# Computed values of density of states near the Fermi level and Fermi velocity: crystals that contain sulfur

Listed below are 17 crystals that contain sulfur with their density of states near the Fermi level and Fermi velocity, as obtained from r2SCAN calculations in VASP. The crystal structures were relaxed beforehand with PBEsol. The mean atomic mass follows directly from the formula of each crystal and is not a result of the calculations.

| crystal | DOS within 0.2 eV of the Fermi level (states/eV per atom) | mean Fermi velocity (×10⁵ m/s) | mean atomic mass (u) |
|---|---|---|---|
| KVSO (Pmm2) | 0.26 | 3.048 | 34.5 |
| PdS (NiAs type) | 0.49 | 3.618 | 69.2 |
| YS (rock salt) | 0.42 | 9.360 | 60.5 |
| SnS2 (fluorite) | 0.82 | 4.178 | 60.9 |
| CrCdTeS (P3m1) | 0.39 | 3.765 | 81.0 |
| GaAuSO (P3m1) | 0.45 | 2.410 | 78.7 |
| CdCuSeS (Pmm2) | 0.69 | 3.295 | 71.7 |
| KSnS2 (R-3m) | 0.76 | 2.457 | 55.5 |
| ZrSnS2 (R-3m) | 0.53 | 5.788 | 68.5 |
| TiSnS (P3m1) | 0.53 | 4.218 | 66.2 |
| CoCuS2 (R-3m) | 0.30 | 3.516 | 46.6 |
| HgPbSeS (Pmm2) | 0.16 | 6.740 | 129.7 |
| CrCdS2 (R3m) | 0.49 | 2.946 | 57.1 |
| MnS (rock salt) | 0.35 | 6.070 | 43.5 |
| Ga2TeS (R-3m) | 0.40 | 8.909 | 74.8 |
| GeSnCS (R3m) | 0.25 | 7.409 | 58.9 |
| CdCoS2 (R3m) | 0.24 | 2.084 | 58.9 |

A relation between Fermi velocity and mean atomic mass cannot be made out from these values. Across the table, the Fermi velocity ranges from 2.084 ×10⁵ m/s for CdCoS2 to 9.360 ×10⁵ m/s for YS.